Crystals that contain thorium: elastic constant C13 and longitudinal speed of sound

The table lists the elastic constant C13 and longitudinal speed of sound of 12 crystals that contain thorium, calculated with MACE-MPA-0 in MACE 0.3.16.

\begin{tabular}{lrrr}
\hline
crystal & structure & C13 (GPa) & longitudinal speed of sound (km/s) \\
\hline
ThSiO4 & I4\_1/amd & 113.1 & 6.048 \\
ThGeO4 & I4\_1/amd & 109.7 & 5.638 \\
ThCo2Si2 & I4/mmm & 104.9 & 5.471 \\
Th2AlH4 & I4/mcm & 59.8 & 4.530 \\
Th2Zn17 & R-3m & 55.0 & 4.333 \\
ThPd3 & P6\_3/mmc & 110.8 & 4.186 \\
ThNi2 & P6/mmm & 86.1 & 3.422 \\
ThCdIr & P-62m & 101.3 & 3.416 \\
Th2BiIO2 & P4mm & 41.1 & 3.158 \\
Th2PIO2 & P4mm & 6.9 & 3.090 \\
Th2Au3Pd & P-6m2 & 77.1 & 3.013 \\
ThPbBr6 & P-31c & 10.2 & 2.146 \\
\hline
\end{tabular}

The highest elastic constant C13 in the table belongs to ThSiO4, at 113.1 GPa, and the lowest to Th2PIO2, at 6.9 GPa. Crystals with a higher longitudinal speed of sound mostly have a higher elastic constant C13 as well. Compare Th2AlH4 and ThCdIr: the longitudinal speed of sound is 4.530 km/s for Th2AlH4 and 3.416 km/s for ThCdIr, while the elastic constant C13 is 59.8 GPa and 101.3 GPa. So the crystal with the higher longitudinal speed of sound here has the lower elastic constant C13.